Results for crystals that contain germanium: density of states near the Fermi level and volume per atom

The table covers 14 crystals that contain germanium. Its columns give the density of states near the Fermi level and volume per atom. Every value comes from a calculation with rSCAN in VASP 6.6.1.

```
crystal,DOS within 0.2 eV of the Fermi level (states/eV per atom),volume per atom (Å³)
Si2GeSnC2 (Cm),0.055,15.201
GeSn (Pmna),0.068,28.819
SiGe (Iba2),0.075,19.674
PdIrGe2 (Pmc2_1),0.169,15.877
Ni3Pd3Si2Ge (P-6),0.240,12.756
PdPtGe2 (Pmc2_1),0.250,16.310
NiRuGe2 (P2_1/m),0.319,14.149
Ta2NbGe6 (C222),0.359,16.125
Nb3GeSnC3 (Pmm2),0.375,16.938
GeSb2Te2Se2 (R-3m),0.454,26.974
Pt4GeSn (P-6m2),0.516,16.255
Ge3Sn (Fm-3m),0.568,20.734
RuMoGe2 (P2_1),0.629,14.804
Ta3Ge (Pm-3n),1.010,17.077
```

The density of states near the Fermi level and the volume per atom are not clearly related here. Split the table in two. The 3 crystals that contain silicon average 0.123 states/eV per atom in density of states near the Fermi level. The others average 0.429 states/eV per atom. Ta3Ge has the highest density of states near the Fermi level in the table, at 1.010 states/eV per atom. Si2GeSnC2 has the lowest, at 0.055 states/eV per atom.